The following table contains 8 films with (100) faces. For each, the ionisation energy, band gap and electron affinity were computed with PBE+D3 in SIESTA. The geometries were taken from an earlier relaxation carried out with PBE.

| crystal | crystal structure | film | ionisation energy (eV) | band gap (eV) | electron affinity (eV) |
|---|---|---|---|---|---|
| Ga2O3(100) | C2/m | 12.1 Å | 7.0 | 1.9 | 5.05 |
| Al2GaP3(100) | I-4m2 | 7.8 Å | 5.5 | 1.4 | 4.10 |
| Zn4CdSe4S(100) | Imm2 | 6.1 Å | 5.8 | 2.1 | 3.72 |
| GaIn2P3(100) | I-4m2 | 4.1 Å | 5.3 | 1.6 | 3.70 |
| ZnCd2Te3(100) | I-4m2 | 6.9 Å | 5.2 | 1.6 | 3.57 |
| AlIn4P5(100) | Imm2 | 4.1 Å | 5.5 | 2.0 | 3.50 |
| AlGa4P5(100) | I-4 | 17.4 Å | 4.5 | 1.2 | 3.31 |
| CaLaAlO4(100) | I4mm | 5.6 Å | 3.8 | 2.4 | 1.45 |

The ionisation energy ranges from 3.8 eV for CaLaAlO4(100) to 7.0 eV for Ga2O3(100). Crystals with a larger electron affinity tend to have a higher ionisation energy as well, although the relation is not strict. One departure from the trend concerns GaIn2P3(100) and AlIn4P5(100). With an electron affinity of 3.70 eV, GaIn2P3(100) lies above AlIn4P5(100) at 3.50 eV, but its ionisation energy, 5.3 eV, is lower than that of AlIn4P5(100), 5.5 eV.